# Table of refractive index at 589 nm and onset of strong absorption for crystals of space group P4/mmm

This exercise uses 6 crystals of space group P4/mmm. Their refractive index at 589 nm and onset of strong absorption come from calculations with r2SCAN (shifted to the HSE06 gap) in VASP.

| crystal | refractive index at 589 nm | onset of absorption above 10 per μm (eV) |
|---|---|---|
| SrCaZr2O6 | 1.997 | 5.84 |
| ZrSnPb2O6 | 2.401 | 4.46 |
| Ba2HfTiO6 | 2.204 | 4.38 |
| Ba2ZrTiO6 | 2.219 | 4.37 |
| Ca2ZrTiO6 | 2.117 | 4.72 |
| Ba2ZrHfO6 | 2.046 | 5.77 |

Crystals with a higher refractive index at 589 nm mostly have a lower onset of strong absorption. Compare ZrSnPb2O6 and Ba2HfTiO6. The refractive index at 589 nm is higher for ZrSnPb2O6, 2.401 against 2.204. Still, the onset of strong absorption of ZrSnPb2O6 is higher, 4.46 eV against 4.38 eV. A calculation like this does not show that a crystal can be made. Some of these crystals exist only on paper.